**Computed values of density, formation energy and mean nearest-neighbour distance for crystals that contain chromium**

The table below contains 12 crystals that contain chromium, together with their density, formation energy and mean nearest-neighbour distance as calculated in UPET 0.3.1 with PET-OMat-S. Unlike the other columns, the mean atomic mass is not calculated but taken from the formula.

\begin{tabular}{lrrrrr}
\hline
crystal & structure & density (g/cm³) & formation energy (eV/atom) & mean nearest-neighbour distance (Å) & mean atomic mass (u) \\
\hline
CrN & WC type & 6.8 & -0.596 & 2.019 & 33.00 \\
Zr2CrCN2 & P-3m1 & 6.7 & -1.051 & 2.220 & 45.74 \\
Cr3Si4As2 & C222 & 6.0 & -0.016 & 2.501 & 46.46 \\
Mn2CrCo & Pmm2 & 8.5 & 0.030 & 2.455 & 55.20 \\
TiNb5Cr2C4 & Pm & 7.1 & -0.397 & 2.112 & 55.37 \\
CrCoGe & P6\_3/mmc & 8.4 & -0.102 & 2.414 & 61.19 \\
MnCrNi2As2 & Pmm2 & 7.8 & -0.141 & 2.375 & 62.36 \\
CrWN2 & R3 & 11.8 & -0.419 & 2.067 & 65.96 \\
V2CrRh5 & Cm & 10.2 & -0.283 & 2.612 & 83.55 \\
MnCrSb2 & P-3m1 & 7.1 & 0.034 & 2.747 & 87.61 \\
CrFeSb2 & P-3m1 & 7.7 & 0.060 & 2.639 & 87.84 \\
CrPt3Si4 & R3 & 11.2 & -0.408 & 2.491 & 93.70 \\
\hline
\end{tabular}

The formation energy is highest for CrFeSb2, at 0.060 eV/atom, and lowest for Zr2CrCN2, at −1.051 eV/atom. The table shows a tendency for the mean nearest-neighbour distance to be larger in crystals whose formation energy is higher. An exception is found in Mn2CrCo and V2CrRh5: although the formation energy of Mn2CrCo is higher (0.030 eV/atom against −0.283 eV/atom), its mean nearest-neighbour distance is smaller than that of V2CrRh5 (2.455 Å against 2.612 Å). The tendency is also not followed by MnCrNi2As2 relative to CrPt3Si4. At −0.141 eV/atom, the formation energy of MnCrNi2As2 is higher than that of CrPt3Si4 (−0.408 eV/atom), whereas the mean nearest-neighbour distance of MnCrNi2As2, at 2.375 Å, is smaller than that of CrPt3Si4, at 2.491 Å. The 3 crystals that contain nitrogen have a mean formation energy of −0.689 eV/atom, while the others have a mean of −0.136 eV/atom.